The table lists band gap, density and mean nearest-neighbour distance for 11 crystals that contain boron, calculated with PBE+rVV10L in VASP. Mean atomic mass follows directly from composition and needs no calculation.

| crystal | structure | mean atomic mass (u) | band gap (eV) | density (g/cm³) | mean nearest-neighbour distance (Å) |
|---|---|---|---|---|---|
| BN | Fmm2 | 12.41 | 3.596 | 2.202 | 1.450 |
| AlBP2 | P-4m2 | 24.93 | 0.635 | 2.602 | 2.121 |
| Ca3BN3 | P4/mmm | 24.72 | 0.467 | 2.807 | 1.904 |
| BP | wurtzite | 20.89 | 0.976 | 2.968 | 1.960 |
| B2AsN | P-6m2 | 27.64 | 0.000 | 3.308 | 1.764 |
| BN | NiAs type | 12.41 | 1.494 | 3.801 | 1.757 |
| AlBAsN | R3m | 31.68 | 0.251 | 4.184 | 1.800 |
| InBSbP | R3m | 69.59 | 0.428 | 5.237 | 2.202 |
| Cr3GaB4 | Pmmm | 33.62 | 0.000 | 6.399 | 1.959 |
| NbB2 | P6/mmm | 38.18 | 0.000 | 6.866 | 2.009 |
| MoB2 | P6/mmm | 39.19 | 0.000 | 7.411 | 1.968 |

In most pairs of crystals, the one with the higher mean atomic mass has the smaller band gap. InBSbP and B2AsN go against this tendency. InBSbP has the higher mean atomic mass (69.59 u against 27.64 u), yet its band gap is larger: 0.428 eV against 0.000 eV.